All electron affinity, ionisation energy and minimum direct gap values in the following table come from HSE03 calculations in the unnamed plane-wave code. The table covers 6 films that contain aluminium. All calculations start from structures relaxed with another method, PBEsol.

```
crystal,crystal structure,film,electron affinity (eV),ionisation energy (eV),minimum direct gap (eV)
AlInP2(110),Pmc2_1,10.4 Å,3.7,5.799,2.10
AlGa4P5(11-20),R3m,3.9 Å,3.6,6.047,2.67
AlIn4As2P3(11-20),R3m,4.2 Å,3.5,5.715,2.45
AlBiO3(11-20),R-3,5.0 Å,2.9,6.668,3.82
ScAlGaN3(11-20),P3m1,6.4 Å,2.4,5.150,2.83
TaAlO4(001),C2/m,6.1 Å,2.0,7.756,5.77
```

The minimum direct gap ranges from 2.10 eV for AlInP2(110) up to 5.77 eV for TaAlO4(001). A larger minimum direct gap tends to come with a smaller electron affinity here, although the pattern is not strict.

Not every pair fits. The electron affinity of AlGa4P5(11-20) is larger than that of AlIn4As2P3(11-20) (3.6 eV against 3.5 eV), although the minimum direct gap of AlGa4P5(11-20) is larger (2.67 eV against 2.45 eV). I split the table into the 3 crystals that contain phosphorus and the remaining ones. Their mean minimum direct gaps are 2.41 eV and 4.14 eV.